# How crystals of three elements compare in density of states near the Fermi level and mean nearest-neighbour distance

Here are 11 crystals of three elements with their density of states near the Fermi level and mean nearest-neighbour distance. Every value comes from an LAK calculation run in VASP.

| crystal | structure | DOS within 0.2 eV of the Fermi level (states/eV per atom) | mean nearest-neighbour distance (Å) |
|---|---|---|---|
| MoSiC2 | P-4m2 | 0.725 | 1.95 |
| Ti2SiGe | Pmmm | 0.527 | 2.65 |
| HfRhSi | P-62m | 0.503 | 2.58 |
| Al6Ni2Ru | P-3m1 | 0.489 | 2.46 |
| Ti3WSi4 | Pmm2 | 0.428 | 2.62 |
| Al4Ni3Pt | Cmmm | 0.392 | 2.52 |
| NiRuSi4 | P4/mmm | 0.362 | 2.37 |
| V3MoN4 | P-6m2 | 0.324 | 2.10 |
| SiGe2C | P3m1 | 0.217 | 2.16 |
| SrAl2In2 | Imm2 | 0.214 | 2.91 |
| GeSnS4 | Cmmm | 0.059 | 2.43 |

- MoSiC2 has the highest density of states near the Fermi level in the table, at 0.725 states/eV per atom, and GeSnS4 the lowest, at 0.059 states/eV per atom.
- There is no clear trend linking mean nearest-neighbour distance and density of states near the Fermi level among these crystals.
- A similar mean nearest-neighbour distance does not guarantee a similar density of states near the Fermi level. Al6Ni2Ru and GeSnS4 are close in mean nearest-neighbour distance (2.46 Å and 2.43 Å) yet differ clearly in density of states near the Fermi level (0.489 states/eV per atom and 0.059 states/eV per atom).
- The 6 crystals that contain silicon have a mean density of states near the Fermi level of 0.460 states/eV per atom, compared with 0.296 states/eV per atom for the rest.